For 6 crystals that contain tin, the band gaps were computed with PBEsol in ABINIT. The table shows them. Before these calculations, the structures were relaxed with r2SCAN, a different method. The mean atomic mass column comes from the formula, not from the calculations.

| crystal | structure | band gap (eV) | mean atomic mass (u) |
|---|---|---|---|
| Si2SnO6 | C2 | 3.4 | 30 |
| Ba3HfSn2O9 | P4/mmm | 1.5 | 65 |
| BaSnO3 | cubic perovskite | 0.7 | 61 |
| CdSnO3 | C2/m | 0.6 | 56 |
| SnPb5Se6 | P2/m | 0.0 | 136 |
| Nb3Sn | Cu3Au type | 0.0 | 99 |

Crystals with a larger band gap mostly have a lower mean atomic mass, though not without exceptions. An exception is Ba3HfSn2O9: its band gap is larger than that of CdSnO3 (1.5 eV against 0.6 eV), yet its mean atomic mass is higher (65 u against 56 u).